# Data: density of states near the Fermi level, mean nearest-neighbour distance and formation energy of crystals of three elements

Below are density of states near the Fermi level, mean nearest-neighbour distance and formation energy for 19 crystals of three elements. The values were computed with rev-vdW-DF2, using CP2K.

\begin{tabular}{lrrrr}
\hline
crystal & structure & DOS within 0.2 eV of the Fermi level (states/eV per atom) & mean nearest-neighbour distance (Å) & formation energy (eV/atom) \\
\hline
GePb5C4 & R3m & 0.187 & 2.3923 & 1.295 \\
Cu2AgSb & F-43m & 0.341 & 2.8301 & 0.263 \\
InCu2Ag & P-6m2 & 0.340 & 2.5578 & 0.198 \\
Ta3InC & Pm-3m & 1.397 & 2.3449 & -0.036 \\
AlCu2Ag & F-43m & 0.268 & 2.6400 & -0.059 \\
TaSiC2 & P3m1 & 0.212 & 1.9702 & -0.067 \\
TaNbMo3 & Cm & 0.541 & 2.7497 & -0.127 \\
CaRuN2 & R3m & 0.427 & 1.9844 & -0.166 \\
GeSeS & C2/m & 0.147 & 2.5056 & -0.232 \\
Ti2AlCu & Pmmm & 0.972 & 2.6298 & -0.244 \\
NbRuSi & half-Heusler & 1.225 & 2.5608 & -0.269 \\
Ru2SiGe & Heusler & 0.183 & 2.5925 & -0.284 \\
SrAg2Ge2 & I4/mmm & 0.313 & 2.7616 & -0.329 \\
TaSnSe4 & P-6m2 & 0.583 & 2.7065 & -0.387 \\
NbBiCl & P3m1 & 0.598 & 2.7311 & -0.477 \\
Zr4Si3Ge & P2/m & 0.397 & 2.7324 & -0.598 \\
TaAsF & P3m1 & 0.299 & 2.4210 & -1.060 \\
Zr2TiN3 & P-3m1 & 0.345 & 2.2203 & -1.985 \\
Zr2HfN3 & P-3m1 & 0.303 & 2.2564 & -2.067 \\
\hline
\end{tabular}

Formation energy: maximum 1.295 eV/atom (GePb5C4), minimum −2.067 eV/atom (Zr2HfN3). For these crystals, density of states near the Fermi level and formation energy are not related in any evident way. Mean formation energy: −1.550 eV/atom for the 3 crystals that contain zirconium, −0.124 eV/atom for the rest.